**Effective electron mass and formation energy of crystals of four elements**

Below are 11 crystals of four elements. Their effective electron mass and formation energy were calculated with PBE. The program was Quantum ESPRESSO 7.5. The mean atomic mass was not calculated. It is taken from the formula.

| crystal | electron mass (mₑ) | formation energy (eV/atom) | mean atomic mass (u) |
|---|---|---|---|
| Sc2AlInO6 (Cm) | 0.42 | -2.79 | 33 |
| Ti4SN4O (Cm) | 1.01 | -1.55 | 30 |
| Cs2Pb2Br3Cl3 (Amm2) | 0.26 | -1.50 | 103 |
| Sb2AsPO10 (C2) | 0.52 | -1.41 | 36 |
| InFe2BiO6 (R3) | 1.35 | -1.29 | 53 |
| Sc2Al2InN5 (R-3m) | 0.42 | -1.10 | 33 |
| ZrSi4GeN8 (I-4) | 0.46 | -0.82 | 28 |
| Zn4CdSeS4 (R3m) | 0.13 | -0.74 | 58 |
| Al3Ga3In2N8 (Cm) | 0.17 | -0.60 | 39 |
| Li7AgAuN3 (R3m) | 0.21 | -0.29 | 33 |
| SiGeC4N8 (P-43m) | 1.16 | 0.00 | 19 |

No crystal in the table has a formation energy above that of SiGeC4N8, which is 0.00 eV/atom. No crystal has one below that of Sc2AlInO6, which is -2.79 eV/atom. In this table the effective electron mass and the formation energy show no clear relation. The mean formation energy is -1.76 eV/atom for the 4 crystals that contain oxygen. It is -0.72 eV/atom for the others.